## Overview of minimum direct gap and shear modulus in crystals that contain selenium

The values of minimum direct gap and shear modulus shown here for 14 crystals that contain selenium come from optB88-vdW calculations carried out in CP2K 2026.2. Unlike the other columns, the mean atomic mass comes straight from the formula rather than from the calculations.

```
crystal             minimum direct gap (eV)  mean atomic mass (u)  shear modulus (GPa)
LiTaSe2 (P6_3/mmc)                    1.375                  86.5                   50
HfSnSe4 (P-3m1)                       0.974                 102.2                   20
WMoTe2Se2 (P-6m2)                     0.593                 115.5                   28
WMoSe2S2 (P3m1)                       1.329                  83.6                   35
Mo2SeS3 (P3m1)                        1.166                  61.2                   36
Bi2Te2Se (R-3m)                       0.198                 150.4                   18
WSe2 (P6_3/mmc)                       1.445                 113.9                   33
Pb4TeSeS2 (Pm)                        0.602                 137.4                   14
Sn3Se5S (P3m1)                        0.491                  87.0                   18
GaInSe2 (P-6m2)                       0.240                  85.6                   16
HfPtSe2S2 (Pm)                        0.765                  99.3                   22
BiSbTe2Se (R3m)                       0.157                 133.0                   18
Sc2Te2Se (R-3m)                       1.039                  84.8                   20
PbSe (rock salt)                      0.500                 143.1                   27
```

In this set, Pb4TeSeS2 has the lowest shear modulus, at 14 GPa, and LiTaSe2 the highest shear modulus, at 50 GPa. Crystals with a larger minimum direct gap mostly show a higher shear modulus as well, with some exceptions. This does not hold for Sc2Te2Se and WMoTe2Se2. The minimum direct gap of Sc2Te2Se is larger (1.039 eV against 0.593 eV), but its shear modulus of 20 GPa is lower than the 28 GPa of WMoTe2Se2. Another counter-example: although Pb4TeSeS2 has a larger minimum direct gap than Bi2Te2Se (0.602 eV and 0.198 eV respectively), its shear modulus is lower, at 14 GPa compared with 18 GPa. Of the crystals in the table, 3 contain molybdenum. Their mean shear modulus is 33 GPa, while that of the others is 23 GPa.